Listed below are the ionisation energy and electron affinity of 12 films that contain phosphorus. All values are calculated, with PBE as the method and CP2K as the program. All calculations start from structures that had previously been relaxed with PBEsol.

| crystal | crystal structure | film | ionisation energy (eV) | electron affinity (eV) |
|---|---|---|---|---|
| Ag3PS4(100) | Pmn2_1 | 3.8 Å | 5.285 | 3.5 |
| In3SbAsP(010) | Imm2 | 6.5 Å | 4.696 | 4.6 |
| In3SbP2(100) | I-4m2 | 6.5 Å | 4.721 | 4.6 |
| AgP2(001) | P2_1/c | 7.1 Å | 5.124 | 5.1 |
| InBP2(11-20) | R3m | 3.6 Å | 5.468 | 4.2 |
| Al2GaAs2P(100) | Imm2 | 7.9 Å | 5.323 | 4.2 |
| In5SbAs2P2(100) | I-4m2 | 6.5 Å | 4.631 | 4.5 |
| CuP2(001) | P2_1/c | 13.7 Å | 5.336 | 5.2 |
| Al6SbAs3P2(10-10) | P31m | 6.0 Å | 5.300 | 4.4 |
| TaPC2(11-20) | R3m | 6.1 Å | 3.909 | 3.8 |
| Nb2AsP(010) | Pc | 14.3 Å | 4.080 | 4.0 |
| B2PN(11-20) | R3m | 5.8 Å | 5.382 | 4.2 |

No clear relation between electron affinity and ionisation energy is apparent in this table. The electron affinity ranges from 3.5 eV for Ag3PS4(100) to 5.2 eV for CuP2(001).